## Calculated mean nearest-neighbour distance and density of crystals of three elements

Below are calculated mean nearest-neighbour distance and density for 12 crystals of three elements. The method throughout is PET-MAD-S 1.6, and the code is UPET.

```
crystal    structure  mean nearest-neighbour distance (Å)  density (g/cm³)
ThCu2Pb2      P4/nmm                                 2.77            11.51
HfTa2Ge6        C222                                 2.67            10.96
Nb6CN5          P2/m                                 2.18             8.08
BaPd2As2      I4/mmm                                 2.75             7.81
Ba2Ta2O7       Fd-3m                                 2.12             7.64
LiAg5F6        P-3m1                                 2.36             6.96
Ga2InN3        I-4m2                                 1.99             6.47
Zn4Se3O        P-43m                                 2.20             5.48
MgCd5Te6        P3m1                                 2.83             5.35
AlGa4Sb5         I-4                                 2.66             5.23
CdSnSe2        P-4m2                                 2.74             4.84
Mg2Zn3Te5       Imm2                                 2.68             4.81
```

We see no clear connection between the mean nearest-neighbour distance and the density in these crystals. The density ranges from 4.81 g/cm³ for Mg2Zn3Te5 up to 11.51 g/cm³ for ThCu2Pb2. BaPd2As2 and CdSnSe2 have nearly the same mean nearest-neighbour distance, 2.75 Å and 2.74 Å, but clearly different values of the density, 7.81 g/cm³ and 4.84 g/cm³.